# A look at band gap and effective electron mass in crystals of three elements

The following table brings together 9 crystals of three elements, with band gap and effective electron mass for each, as calculated with HSE06 in the unnamed program.

| crystal | structure | band gap (eV) | electron mass (mₑ) |
|---|---|---|---|
| BaTiO3 | R3m | 4.109 | 1.282 |
| SrCaF4 | P4/mmm | 9.000 | 0.545 |
| TiSiC2 | P-4m2 | 1.640 | 0.504 |
| Si3Ge3N8 | Cc | 4.921 | 0.377 |
| Si3Sn3N8 | Cc | 2.910 | 0.351 |
| GaAlP2 | P3m1 | 2.305 | 0.318 |
| Sc2AlN3 | I4/mmm | 1.308 | 0.275 |
| Ge3Sn3N8 | Imm2 | 1.854 | 0.170 |
| GaAlSb2 | P3m1 | 0.888 | 0.110 |

At one end of the range stands SrCaF4, whose band gap of 9.000 eV is the largest here. At the other end is GaAlSb2, with 0.888 eV. Broadly speaking, a larger effective electron mass goes hand in hand with a larger band gap in this table. TiSiC2 and Si3Sn3N8 go against the tendency: TiSiC2 has the larger effective electron mass of the two (0.504 mₑ against 0.351 mₑ), while its band gap is smaller (1.640 eV against 2.910 eV). Averaged over the 3 crystals that contain aluminium, the band gap comes to 1.500 eV. The remaining crystals average 4.072 eV.